We look at 11 crystals of space group R-3m that contain nitrogen in this table. The band gap and volume per atom were calculated with PBE, using GPAW 26.7.0. Unlike the other columns, the mean atomic mass depends only on the formula.

\begin{tabular}{lrrr}
\hline
crystal & band gap (eV) & volume per atom (Å³) & mean atomic mass (u) \\
\hline
Si5CN8 & 0.000 & 8.182 & 19 \\
TiMoN2 & 0.000 & 9.835 & 43 \\
SiGe3Sn2N8 & 1.538 & 11.014 & 43 \\
ZrNbN2 & 0.000 & 11.337 & 53 \\
TaCuN2 & 0.540 & 12.645 & 68 \\
Li4NCl & 1.797 & 12.985 & 13 \\
In2TeN & 0.000 & 20.874 & 93 \\
Pb2NCl & 0.000 & 23.074 & 116 \\
Sr2NCl & 1.922 & 23.589 & 56 \\
Ba2NCl & 1.113 & 28.507 & 81 \\
Ba2N & 0.000 & 35.932 & 96 \\
\hline
\end{tabular}

Ba2N has the largest volume per atom in the table, at 35.932 Å³. Si5CN8 has the smallest volume per atom, at 8.182 Å³. Crystals with a higher mean atomic mass tend to have a larger volume per atom as well. TiMoN2 and Li4NCl break the pattern. TiMoN2 has the higher mean atomic mass, at 43 u against 13 u. Its volume per atom, 9.835 Å³, is smaller than the 12.985 Å³ of Li4NCl.